Table of work function and maximum atomic spin moment: films that contain oxygen

The table lists work function and maximum atomic spin moment for 6 films that contain oxygen, calculated with RPBE in SIESTA. All crystal structures had first been relaxed with PBEsol.

| crystal | crystal structure | film | work function (eV) | max. spin moment of an atom (μB) |
|---|---|---|---|---|
| VO2(100) | rutile | 6.8 Å | 5.50 | 1.5 |
| TiVO4(010) | Cmmm | 6.5 Å | 4.98 | 1.0 |
| VCr2O6(001) | P4_2/mnm | 8.6 Å | 4.26 | 2.3 |
| NbVO4(100) | I-4m2 | 5.8 Å | 3.80 | 1.4 |
| Sr2NbRuO6(100) | I4/m | 11.1 Å | 3.55 | 0.9 |
| TiNbO4(100) | I-4m2 | 5.9 Å | 3.44 | 0.2 |

The largest work function belongs to VO2(100) (5.50 eV), the smallest to TiNbO4(100) (3.44 eV). Crystals with a larger work function mostly have a larger maximum atomic spin moment as well.

Against this tendency, the work function of VO2(100) exceeds that of VCr2O6(001) (5.50 eV against 4.26 eV), while its maximum atomic spin moment is smaller: 1.5 μB against 2.3 μB. The 3 entries that contain niobium average 3.60 eV in work function, against 4.91 eV for all other entries.